### Table of Fermi velocity and density of states near the Fermi level for crystals that contain silicon

The table lists the Fermi velocity and density of states near the Fermi level of 12 crystals that contain silicon, as calculated with WC in FLEUR. Before these calculations, the structures were relaxed with r2SCAN. Values of mean atomic mass are taken from the formula and were not calculated.

```
crystal      structure  mean Fermi velocity (×10⁵ m/s)  mean atomic mass (u)  DOS within 0.2 eV of the Fermi level (states/eV per atom)
TiCoSi    half-Heusler                            1.49                  45.0                                                      1.895
Hf2SiC            Imm2                            3.31                  99.3                                                      0.731
ZrTiSiGe          Pmmm                            3.62                  60.0                                                      0.545
TaMoSiC            R3m                            3.75                  79.2                                                      0.807
Fe2PtSi          F-43m                            3.77                  83.7                                                      0.704
Zr2SiGe           C2/m                            3.78                  70.8                                                      0.441
TaWSiC             R3m                            4.19                 101.2                                                      0.724
TiSi              Cmmm                            4.36                  38.0                                                      0.586
ZrTaSiGe          Pmmm                            5.84                  93.2                                                      0.504
PdSi2         fluorite                            7.77                  54.2                                                      0.318
SnGeSiC           Pmm2                            8.28                  57.9                                                      0.271
SiGe             I-4m2                           12.99                  50.4                                                      0.363
```

The density of states near the Fermi level ranges from 0.271 states/eV per atom for SnGeSiC to 1.895 states/eV per atom for TiCoSi. Where the Fermi velocity is higher, the density of states near the Fermi level is usually lower. One exception is given by TaWSiC and ZrTiSiGe, with values of Fermi velocity of 4.19 ×10⁵ m/s and 3.62 ×10⁵ m/s and values of density of states near the Fermi level of 0.724 states/eV per atom and 0.545 states/eV per atom. Here the crystal with the higher Fermi velocity, TaWSiC, has the higher density of states near the Fermi level. Averaged over the 3 crystals that contain titanium, the density of states near the Fermi level is 1.009 states/eV per atom. The remaining crystals average 0.540 states/eV per atom.